# Crystals that contain tin and their minimum optical phonon frequency, Fermi velocity and maximum zone-centre phonon frequency without LO shift

Calculations with PBE in the unnamed code gave the minimum optical phonon frequency, Fermi velocity and maximum zone-centre phonon frequency without LO shift of 12 crystals that contain tin. The table shows the results.

| crystal | structure | min. optical phonon at Γ (cm⁻¹) | mean Fermi velocity (×10⁵ m/s) | max. phonon at Γ, no LO shift (cm⁻¹) |
|---|---|---|---|---|
| GaSn | NiAs type | 83.12 | 10.95 | 138.45 |
| Cu2AgSn | P4/mmm | 41.65 | 10.81 | 164.69 |
| InSn | Cmme | 16.37 | 10.11 | 83.20 |
| InSn | NiAs type | 65.73 | 10.01 | 115.76 |
| SnPb | NiAs type | 48.86 | 9.47 | 96.40 |
| GeSn | Fmmm | 32.43 | 8.81 | 192.38 |
| Si2SnC | Pmm2 | 137.91 | 8.29 | 717.39 |
| Ni2PdSn | Heusler | 146.45 | 5.59 | 209.30 |
| NiSnC | half-Heusler | −176.88 | 5.14 | 236.87 |
| MnNi2Sn | Heusler | 129.60 | 4.51 | 207.79 |
| GeSn2C | P-4m2 | 70.17 | 3.72 | 454.89 |
| Mn2HgSn | Pmmm | 53.42 | 3.33 | 174.90 |

- In this table, the Fermi velocity of GaSn is the highest, at 10.95 ×10⁵ m/s. That of Mn2HgSn is the lowest, at 3.33 ×10⁵ m/s.
- There is an inverse trend between the Fermi velocity and the maximum zone-centre phonon frequency without LO shift. Crystals with a higher Fermi velocity mostly show a lower maximum zone-centre phonon frequency without LO shift.
- Si2SnC and Mn2HgSn break the pattern. The Fermi velocity is 8.29 ×10⁵ m/s for Si2SnC and 3.33 ×10⁵ m/s for Mn2HgSn. The maximum zone-centre phonon frequency without LO shift is 717.39 cm⁻¹ for Si2SnC and 174.90 cm⁻¹ for Mn2HgSn, so that of Si2SnC is higher.

The table lists imaginary frequencies as negative numbers. Any such mode means the structure is not stable as given.